**A table of gap between filled and empty levels and maximum shift of a host atom for silicon vacancies in crystals that contain nitrogen**

Each row of the table is one of 12 silicon vacancies in crystals that contain nitrogen, and the columns give the gap between filled and empty levels and maximum shift of a host atom. These numbers were not measured but calculated, with PBEsol in VASP 6.6.1.

```
crystal,crystal structure,defect,gap between filled and empty levels (eV),max. shift of a host atom (Å)
Si2GeN4,Pm,"Si vacancy (site 4 of 4), cell of 27 atoms",0.00,0.20
Si5GeN8,I-4,"Si vacancy (site 1 of 2), cell of 27 atoms",0.00,0.19
MgSiN2,P3m1,"Si vacancy, cell of 35 atoms",0.00,0.35
Zn2SiGeN4,Pc,"Si vacancy, cell of 31 atoms",0.00,0.28
Si4GeSnN8,Pm,"Si vacancy (site 1 of 4), cell of 27 atoms",0.00,0.65
BaSi6N8O,Imm2,"Si vacancy (next to 4 N), cell of 31 atoms",0.07,0.45
Mg2SiGeN4,I-4,"Si vacancy, cell of 39 atoms",0.22,0.36
Zr3Si3N8,R3,"Si vacancy, cell of 27 atoms",0.53,0.97
Si3N4,P31c,"Si vacancy (site 1 of 2), cell of 27 atoms",0.63,1.07
HfSi3Ge2N8,C2,"Si vacancy (site 1 of 2), cell of 27 atoms",0.76,1.69
Si3Ge3N8,Imm2,"Si vacancy (6-fold site), cell of 27 atoms",1.76,0.66
HfSi2N4,R3m,"Si vacancy (3-fold site), cell of 27 atoms",1.94,1.17
```

As a rule, crystals with a larger maximum shift of a host atom also have a larger gap between filled and empty levels, though the rule does not hold in every case. We can see an exception when we compare the Si vacancy in Si4GeSnN8 with the Si vacancy in Mg2SiGeN4. The Si vacancy in Si4GeSnN8 has the larger maximum shift of a host atom (0.65 Å against 0.36 Å), and yet its gap between filled and empty levels of 0.00 eV is smaller than the 0.22 eV of the Si vacancy in Mg2SiGeN4.